## Computed minimum direct gap, mean nearest-neighbour distance and density for crystals of space group Cm that contain tellurium

Below are 14 crystals of space group Cm that contain tellurium. For each one the table gives the minimum direct gap, mean nearest-neighbour distance and density, as calculated with PBEsol in the unnamed plane-wave code.

| crystal | minimum direct gap (eV) | mean nearest-neighbour distance (Å) | density (g/cm³) |
|---|---|---|---|
| Ag2P2Te3S3 | 0.2 | 2.3000 | 5.3 |
| Mg3HgTeS3 | 1.0 | 2.5111 | 4.1 |
| In4Te5O | 0.5 | 2.5435 | 5.5 |
| Zn5Cd5Te8S2 | 0.3 | 2.5990 | 5.6 |
| Zn2PbTe2Se | 0.9 | 2.6178 | 6.2 |
| MgZn2Te3 | 1.3 | 2.6521 | 5.0 |
| Cd2TeSe | 0.3 | 2.6909 | 5.8 |
| ScGe2Sb3Te4Se4 | 0.2 | 2.7265 | 5.9 |
| Ge4Sn2Te3Se3 | 0.2 | 2.7341 | 6.2 |
| Ge3SnTe2Se2 | 0.4 | 2.7351 | 6.2 |
| Ge3Sn3Te3SeS2 | 0.2 | 2.7953 | 6.0 |
| Ge2Bi2Te5 | 0.3 | 2.8699 | 7.1 |
| Sc2Pb2Te5 | 1.0 | 2.9292 | 6.7 |
| Pb2Bi2Te5 | 0.2 | 3.0630 | 7.8 |

A larger mean nearest-neighbour distance mostly comes with a higher density in this table, though not in every case. Counterexample: ScGe2Sb3Te4Se4, mean nearest-neighbour distance 2.7265 Å, density 5.9 g/cm³, against Zn2PbTe2Se, mean nearest-neighbour distance 2.6178 Å, density 6.2 g/cm³. The mean nearest-neighbour distance is larger for ScGe2Sb3Te4Se4, the density lower. A further exception is MgZn2Te3 compared with In4Te5O. Its mean nearest-neighbour distance is larger, 2.6521 Å against 2.5435 Å, but its density of 5.0 g/cm³ is lower than the 5.5 g/cm³ of In4Te5O. Splitting the table, the 3 entries that contain lead come out at a mean density of 6.9 g/cm³, compared with 5.7 g/cm³ for the remainder.